## Calculated density and mean nearest-neighbour distance of crystals that contain molybdenum

For 13 crystals that contain molybdenum we compute the density and mean nearest-neighbour distance with MACE-MPA-0 in MACE. The table gives the values. The formula fixes the mean atomic mass, so this column is not a calculated result.

| crystal | density (g/cm³) | mean atomic mass (u) | mean nearest-neighbour distance (Å) |
|---|---|---|---|
| W3Mo (Pm-3n) | 16.7 | 162 | 2.60 |
| Au3Mo (Fm-3m) | 16.3 | 172 | 2.83 |
| WMo (Cmm2) | 14.7 | 140 | 2.74 |
| Hf3MoC4 (Pm-3m) | 11.8 | 85 | 2.29 |
| ZrHfTi2Mo2N6 (Pm) | 8.3 | 53 | 2.11 |
| TiMo2 (cubic Laves) | 8.0 | 80 | 2.76 |
| HfTaMoSi6 (P2) | 7.8 | 69 | 2.57 |
| TiCr2Mo3N6 (P-31m) | 7.7 | 44 | 2.10 |
| MoSiGe (P3_212) | 7.6 | 66 | 2.61 |
| Cr2MoCN2 (Amm2) | 7.6 | 40 | 2.06 |
| TiMoN2 (P6_3/mmc) | 7.2 | 43 | 2.16 |
| NiMoP2 (P6_3/mmc) | 6.8 | 54 | 2.33 |
| SrCaMoO4 (I4mm) | 4.8 | 41 | 2.11 |

The largest value of the mean nearest-neighbour distance belongs to Au3Mo (2.83 Å) and the smallest to Cr2MoCN2 (2.06 Å). The table shows a tendency for the mean atomic mass to increase with the mean nearest-neighbour distance. TiMo2 departs from this tendency. Its mean nearest-neighbour distance is larger than that of W3Mo (2.76 Å against 2.60 Å), but its mean atomic mass is lower (80 u against 162 u). A further exception appears for MoSiGe and Hf3MoC4. Although MoSiGe has the larger mean nearest-neighbour distance, with 2.61 Å against 2.29 Å for Hf3MoC4, the calculation gives MoSiGe a mean atomic mass of 66 u, which is lower than the 85 u of Hf3MoC4.